### Values of defect formation energy, outward shift of the neighbours and maximum shift of a host atom for hafnium vacancies

Calculated defect formation energy, outward shift of the neighbours and maximum shift of a host atom are given here for 15 hafnium vacancies. The method is PET-OMat-S+D3(BJ), and the program is UPET 0.3.1.

<table>
<tr><th>crystal</th><th>crystal structure</th><th>defect</th><th>defect formation energy (eV)</th><th>mean outward shift of neighbours (Å)</th><th>max. shift of a host atom (Å)</th></tr>
<tr><td>Hf3Se5S</td><td>P3m1</td><td>Hf vacancy (site 3 of 3), cell of 62 atoms</td><td>6.97</td><td>−0.024</td><td>0.1</td></tr>
<tr><td>ZrHf2Se3S3</td><td>P3m1</td><td>Hf vacancy (next to 6 Se), cell of 35 atoms</td><td>7.02</td><td>−0.049</td><td>0.1</td></tr>
<tr><td>HfSnSe4</td><td>P-3m1</td><td>Hf vacancy, cell of 23 atoms</td><td>6.96</td><td>−0.060</td><td>0.1</td></tr>
<tr><td>Hf3Se2S4</td><td>P-3m1</td><td>Hf vacancy (next to 6 S), cell of 35 atoms</td><td>9.17</td><td>−0.013</td><td>0.1</td></tr>
<tr><td>ZrHf3O8</td><td>I-42m</td><td>Hf vacancy (site 1 of 2), cell of 23 atoms</td><td>16.69</td><td>0.154</td><td>0.2</td></tr>
<tr><td>Rb2Hf2O5</td><td>P4/mmm</td><td>Hf vacancy, cell of 35 atoms</td><td>14.01</td><td>0.259</td><td>0.4</td></tr>
<tr><td>HfO2</td><td>P2_1/c</td><td>Hf vacancy, cell of 23 atoms</td><td>16.71</td><td>0.175</td><td>0.5</td></tr>
<tr><td>ZrHfSe4</td><td>P-3m1</td><td>Hf vacancy, +1.5% biaxial strain in the (0001) plane, cell of 23 atoms</td><td>6.05</td><td>−0.003</td><td>0.8</td></tr>
<tr><td>HfS2</td><td>CdI2 type</td><td>Hf vacancy, cell of 26 atoms</td><td>2.11</td><td>−0.045</td><td>0.8</td></tr>
<tr><td>ZrHf3S8</td><td>C2/m</td><td>Hf vacancy (site 2 of 2), cell of 23 atoms</td><td>7.09</td><td>0.020</td><td>0.8</td></tr>
<tr><td>Hf2Sn2SeS7</td><td>Cm</td><td>Hf vacancy, cell of 23 atoms</td><td>6.18</td><td>0.041</td><td>0.9</td></tr>
<tr><td>Hf2SeS3</td><td>P3m1</td><td>Hf vacancy (next to 6 S), cell of 23 atoms</td><td>7.57</td><td>0.254</td><td>1.2</td></tr>
<tr><td>HfTiO4</td><td>Pmma</td><td>Hf vacancy, cell of 23 atoms</td><td>15.86</td><td>−0.150</td><td>1.5</td></tr>
<tr><td>ZrHfO4</td><td>P2_1/m</td><td>Hf vacancy, cell of 23 atoms</td><td>14.23</td><td>0.101</td><td>1.8</td></tr>
<tr><td>Hf2Se3S</td><td>P-3m1</td><td>Hf vacancy (next to 3 S and 3 Se), cell of 35 atoms</td><td>6.69</td><td>0.265</td><td>1.9</td></tr>
</table>

Across this table, knowing the outward shift of the neighbours of a crystal says little about its defect formation energy. The mean defect formation energy is 15.50 eV for crystals that contain oxygen. There are 5 of them. The remaining crystals average 6.58 eV.